This entry collects densities of states near the Fermi level of 14 crystals of space group P3m1. We calculated everything with TPSS, using VASP 6.6.1. Structures come from an earlier relaxation with PBE. Mean atomic mass comes straight from the formula, not from the calculations. Whether all of these crystals can be made is not something these calculations tell us, and some of them exist only on paper.

```
crystal     DOS within 0.2 eV of the Fermi level (states/eV per atom)  mean atomic mass (u)
Hf2VCN2                                                         0.391                    75
Al2CdGeC                                                        0.295                    50
GaAuSe2                                                         0.229                   106
Nb2Mo2CN3                                                       0.326                    54
Ta2Mo2CN3                                                       0.304                    76
VAlC2                                                           0.212                    25
GePb3C2                                                         0.238                   120
AlGaIn2Sb4                                                      0.024                   102
Hf2TiCN2                                                        0.301                    74
GaAuTe2                                                         0.303                   130
PdPtSi                                                          0.280                   110
Ga2CO                                                           0.130                    42
AlGa3SbN3                                                       0.153                    50
GaAuS2                                                          0.138                    83
```

We see no clear connection between density of states near the Fermi level and mean atomic mass for these crystals. Of all crystals in the table, Hf2VCN2 has the highest density of states near the Fermi level (0.391 states/eV per atom) and AlGaIn2Sb4 the lowest density of states near the Fermi level (0.024 states/eV per atom). Among the crystals, 6 contain gallium. Their mean density of states near the Fermi level is 0.163 states/eV per atom, against 0.293 states/eV per atom for the remaining ones.